Formation energy and maximum atomic spin moment of crystals of space group R3

We look at the formation energy and maximum atomic spin moment of 8 crystals of space group R3. The numbers are calculated, not measured. The method is PBE, and the program is VASP 6.6.1. Note the difference in origin: the mean atomic mass is set by the formula, while the other values are calculated.

| crystal | mean atomic mass (u) | formation energy (eV/atom) | max. spin moment of an atom (μB) |
|---|---|---|---|
| VMn2AlO6 | 28.38 | -2.12 | 4.11 |
| CoNi3O6 | 33.10 | -0.87 | 0.99 |
| Mg2ZrVS6 | 38.31 | -1.18 | 1.12 |
| HfZnFe2O6 | 45.16 | -1.91 | 3.74 |
| TiMn2BiO6 | 46.27 | -1.87 | 4.28 |
| AlFeBiAsO6 | 46.27 | -1.57 | 4.01 |
| LiHf2FeO6 | 51.58 | -2.67 | 4.01 |
| Ga7Ni3Pd4 | 77.84 | -0.47 | 0.00 |

TiMn2BiO6 has the largest maximum atomic spin moment here, 4.28 μB. Ga7Ni3Pd4 has the smallest, 0.00 μB. A higher formation energy usually means a smaller maximum atomic spin moment in this table. The link is a tendency, not an exact one.

TiMn2BiO6 and LiHf2FeO6 do not fit the tendency. TiMn2BiO6 has a higher formation energy (-1.87 eV/atom, against -2.67 eV/atom for LiHf2FeO6). Its maximum atomic spin moment is larger all the same (4.28 μB, against 4.01 μB). Split the table into two groups. The 3 crystals that contain iron average 3.92 μB in maximum atomic spin moment. The rest average 2.10 μB.